Exercise: comparing mean nearest-neighbour distance and density across crystals that contain oxygen

Here we look at 8 crystals that contain oxygen. Their mean nearest-neighbour distance and density were calculated with MACE-MPA-0, using MACE, and are collected in the table.

\begin{tabular}{lrr}
\hline
crystal & mean nearest-neighbour distance (Å) & density (g/cm³) \\
\hline
Gd2SO2 (P-3m1) & 2.432 & 7.257 \\
GaIn3O6 (Pm) & 2.057 & 6.531 \\
Ba3Sc2HfO9 (P-3m1) & 2.269 & 6.121 \\
ZnBeO2 (I-42d) & 1.758 & 4.731 \\
LiGaAs2O7 (C2) & 1.765 & 4.280 \\
Ti2NbVO8 (C222) & 1.974 & 4.109 \\
CsKINO8 (I-4m2) & 1.841 & 2.940 \\
KLiSO4 (P6\_3) & 1.762 & 2.250 \\
\hline
\end{tabular}

Of the crystals in the table, Gd2SO2 has the largest mean nearest-neighbour distance, 2.432 Å, and ZnBeO2 the smallest, 1.758 Å. As a rule, the density and the mean nearest-neighbour distance rise together here, although the rule need not hold for every pair. A case that runs against it is ZnBeO2, whose density of 4.731 g/cm³ exceeds the 2.940 g/cm³ of CsKINO8, while its mean nearest-neighbour distance of 1.758 Å is smaller than the value for CsKINO8, 1.841 Å.